For 9 crystals of four elements, the elastic constant C13 and Young's modulus were calculated with PET-OMat-S in UPET. The values are given below.

```
crystal             C13 (GPa)  Young's modulus (GPa)
Ti3Ta3C4N2 (P4mm)       136.0                 419.33
Ti2NbCN2 (I4mm)         133.7                 400.61
Ta3Mo3Si2C4 (P3m1)      192.3                 330.78
TiMoCN (P4/mmm)         140.1                 322.52
ZnBeGe2N4 (I-4)         126.1                 281.12
AlGa2PN2 (I-4m2)         98.4                 177.70
FeCoNi2Si8 (P4mm)       121.6                 134.73
Mn2NiAuAs2 (R3m)         82.7                  57.34
MgZn3Cd3Se7 (R3m)        30.4                  50.95
```

A higher elastic constant C13 tends to go with a higher Young's modulus, though not in every case. Ta3Mo3Si2C4 and Ti3Ta3C4N2 run against this. Ta3Mo3Si2C4 has the higher elastic constant C13 (192.3 GPa against 136.0 GPa), but its Young's modulus, 330.78 GPa, is lower than the 419.33 GPa of Ti3Ta3C4N2. The tendency is also not followed by TiMoCN when compared with Ti2NbCN2. Although a higher elastic constant C13 is recorded for TiMoCN (140.1 GPa, against 133.7 GPa for Ti2NbCN2), its Young's modulus of 322.52 GPa is lower than that of Ti2NbCN2, which is 400.61 GPa. The highest Young's modulus in the table is found for Ti3Ta3C4N2 (419.33 GPa), the lowest for MgZn3Cd3Se7 (50.95 GPa). Split by whether they contain carbon, the crystals give mean Young's moduli of 368.31 GPa (4 crystals) and 140.37 GPa (the rest). These results do not establish that every crystal listed can be made. Some have been described only on paper.